## Mean nearest-neighbour distance and surface energy of films with (0001) faces

Let us work through a set of 14 films with (0001) faces. Their mean nearest-neighbour distance and surface energy were calculated with UPET 0.3.1 at the PET-MAD-S 1.6 level and are listed below.

| crystal | crystal structure | film | mean nearest-neighbour distance (Å) | surface energy (J/m²) |
|---|---|---|---|---|
| Pb(0001) | hcp | 11.7 Å | 3.40 | 0.29 |
| NaBi3(0001) | P6_3/mmc | 5.6 Å | 3.33 | 0.24 |
| Zr(0001) | hcp | 5.2 Å | 3.01 | 1.64 |
| Au(0001) | hcp | 7.3 Å | 2.90 | 0.74 |
| Ag3Au(0001) | P6_3/mmc | 7.0 Å | 2.90 | 0.91 |
| CaMg2Sb2(0001) | P-3m1 | 15.2 Å | 2.89 | 0.60 |
| Pt2Bi3Sb(0001) | R-3 | 7.9 Å | 2.85 | 0.61 |
| Mg3Au(0001) | P6_3/mmc | 4.3 Å | 2.76 | 0.91 |
| ScZn3(0001) | P6_3/mmc | 8.8 Å | 2.68 | 1.31 |
| TaSi2(0001) | P6_222 | 4.4 Å | 2.53 | 2.29 |
| ZnIr2Si2(0001) | P-3m1 | 16.5 Å | 2.43 | 1.56 |
| GaP(0001) | R-3m | 19.3 Å | 2.32 | 1.55 |
| Ni3S2(0001) | R32 | 9.3 Å | 2.20 | 1.34 |
| GeO2(0001) | P3_221 | 5.8 Å | 1.69 | 1.86 |

If we sort by surface energy, TaSi2(0001) comes out on top with 2.29 J/m² and NaBi3(0001) ends up last with 0.24 J/m². In most rows, the mean nearest-neighbour distance is smaller when the surface energy is higher. This is a tendency rather than a strict rule. Compare Zr(0001) and Mg3Au(0001). Zr(0001) has the higher surface energy, 1.64 J/m² against 0.91 J/m². But its mean nearest-neighbour distance, 3.01 Å, is larger than the 2.76 Å of Mg3Au(0001). The same kind of exception turns up again for TaSi2(0001) and Ni3S2(0001). Here TaSi2(0001) has the higher surface energy, 2.29 J/m² against 1.34 J/m² for Ni3S2(0001), yet its mean nearest-neighbour distance of 2.53 Å is larger than the 2.20 Å found for Ni3S2(0001).